For 8 crystals of three elements, the table gives the maximum atomic spin moments as calculated with PBE+U in VASP. The mean atomic mass comes from the formula, not from the calculations.

```
crystal             max. spin moment of an atom (μB)  mean atomic mass (u)
KV4O9 (Pmn2_1)                                   1.1                    28
K2Fe3O4 (C2/c)                                   3.7                    34
FeHgO2 (Fddd)                                    3.7                    72
VMn2O5 (C2/c)                                    4.0                    30
EuCdO2 (P6_322)                                  6.7                    74
EuIr2P2 (P3_221)                                 6.7                   120
Eu5Sn2As6 (Pbam)                                 6.7                   111
Gd6Cd4Ni13 (Im-3m)                               6.9                    94
```

The mean atomic mass and the maximum atomic spin moment tend to increase together across the table. A counterexample is EuIr2P2, whose mean atomic mass of 120 u is higher than the 94 u of Gd6Cd4Ni13, while its maximum atomic spin moment, 6.7 μB, is smaller than the 6.9 μB found for Gd6Cd4Ni13. For the 5 crystals that contain oxygen, the maximum atomic spin moment averages 3.8 μB. The remaining crystals average 6.8 μB. At the extremes of maximum atomic spin moment stand Gd6Cd4Ni13 with 6.9 μB and KV4O9 with 1.1 μB.